The table lists the density and effective hole mass of 6 crystals of space group R-3c, all calculated with r2SCAN+rVV10 in VASP 6.6.1.

| crystal | density (g/cm³) | hole mass (mₑ) |
|---|---|---|
| B2Te3 | 4.9 | 0.3 |
| B2Se3 | 4.0 | 0.4 |
| B2S3 | 2.2 | 0.6 |
| IrTe6Br3 | 6.4 | 0.7 |
| TaAgO3 | 9.3 | 1.8 |
| CaCO3 | 2.7 | 2.6 |

The highest density in the table belongs to TaAgO3 (9.3 g/cm³), the lowest to B2S3 (2.2 g/cm³). For these crystals, knowing the effective hole mass says little about the density.